Density, maximum atomic spin moment and volume per atom across crystals of space group C2

This table holds calculated values of the density, maximum atomic spin moment and volume per atom for 9 crystals of space group C2. The calculations were done in the unnamed plane-wave code at the PBEsol level.

<table>
<tr><th>crystal</th><th>density (g/cm³)</th><th>max. spin moment of an atom (μB)</th><th>volume per atom (Å³)</th></tr>
<tr><td>FePdSnPb3</td><td>11.56</td><td>2.451</td><td>21.612</td></tr>
<tr><td>Fe5NiC2</td><td>7.86</td><td>1.655</td><td>9.552</td></tr>
<tr><td>YTiTa2O8</td><td>7.73</td><td>0.691</td><td>11.219</td></tr>
<tr><td>Fe2Cu2Te3S</td><td>6.42</td><td>2.243</td><td>21.133</td></tr>
<tr><td>GaFe2AgTe4</td><td>6.03</td><td>2.882</td><td>27.524</td></tr>
<tr><td>MnZnAl4Te8</td><td>4.94</td><td>4.091</td><td>30.005</td></tr>
<tr><td>V6O7F5</td><td>4.50</td><td>1.523</td><td>10.510</td></tr>
<tr><td>Fe2TeSO8F2</td><td>4.02</td><td>3.794</td><td>12.914</td></tr>
<tr><td>Li4VCO6</td><td>2.68</td><td>0.671</td><td>9.637</td></tr>
</table>

There is a general tendency for the maximum atomic spin moment to be larger in crystals whose volume per atom is larger. An exception appears with FePdSnPb3 and Fe2TeSO8F2. The maximum atomic spin moment of FePdSnPb3 is smaller (2.451 μB, against 3.794 μB for Fe2TeSO8F2), even though FePdSnPb3 has the larger volume per atom (21.612 Å³, against 12.914 Å³).